**Crystals of space group R3m that contain carbon: density of states near the Fermi level and Fermi velocity**

revTPSS calculations in VASP supply the density of states near the Fermi level and Fermi velocity for the 8 crystals of space group R3m that contain carbon of this table. All structures come from an earlier relaxation with r2SCAN. The column of mean atomic mass is taken from the formula of each crystal.

| crystal | mean atomic mass (u) | DOS within 0.2 eV of the Fermi level (states/eV per atom) | mean Fermi velocity (×10⁵ m/s) |
|---|---|---|---|
| NbAlSiC | 40.0 | 0.279 | 5.88 |
| TiMoCN | 42.5 | 0.390 | 5.26 |
| TaNbSiC | 78.5 | 0.654 | 5.02 |
| TaWSiC | 101.2 | 0.713 | 4.20 |
| ZrTaSiC | 78.1 | 0.672 | 3.85 |
| TiWSiC | 68.0 | 0.733 | 3.74 |
| TiMoSiC | 46.0 | 0.762 | 3.44 |
| HfNbSiC | 77.9 | 0.732 | 3.30 |

Where the density of states near the Fermi level is higher, the Fermi velocity is usually lower. One exception is TaWSiC. It has a higher density of states near the Fermi level than ZrTaSiC, 0.713 states/eV per atom against 0.672 states/eV per atom, but a higher Fermi velocity, 4.20 ×10⁵ m/s against 3.85 ×10⁵ m/s. The highest Fermi velocity is found for NbAlSiC and the lowest for HfNbSiC, with 5.88 ×10⁵ m/s and 3.30 ×10⁵ m/s. The calculations do not establish that each of these crystals can be made, and some exist only on paper.